Summary of density and mean nearest-neighbour distance for crystals of space group R3m

The following table contains calculated values of the density and mean nearest-neighbour distance for 10 crystals of space group R3m. The calculations were performed in SevenNet with SevenNet-0. The mean atomic mass listed in the table is obtained from the formula and not from the calculations.

```
crystal     density (g/cm³)  mean atomic mass (u)  mean nearest-neighbour distance (Å)
KAgHN                  3.97                 40.50                               1.7586
CuGeP2                 4.25                 49.53                               2.2782
Ga2SbN                 6.06                 68.80                               2.3548
GaInP2                 4.33                 61.62                               2.4399
Al2Ga2As3P             4.07                 56.14                               2.4421
Ga2SbP                 4.87                 73.05                               2.4675
Ga2SbAs                5.21                 84.03                               2.5462
Ga2In5As6P             5.16                 85.29                               2.5796
In2Cu                  7.64                 97.73                               2.7332
SrCaTeS                3.93                 71.84                               3.0490
```

In general, crystals with a larger mean nearest-neighbour distance also have a higher mean atomic mass, although the relation is not strict. This does not hold for Al2Ga2As3P and Ga2SbN. The mean nearest-neighbour distance is 2.4421 Å for Al2Ga2As3P and 2.3548 Å for Ga2SbN, whereas the mean atomic mass is 56.14 u for Al2Ga2As3P and 68.80 u for Ga2SbN, so that the mean atomic mass of Al2Ga2As3P is lower. The mean nearest-neighbour distance ranges from 1.7586 Å for KAgHN to 3.0490 Å for SrCaTeS. The calculations say nothing about whether these crystals can be made, and some of them have so far existed only on paper.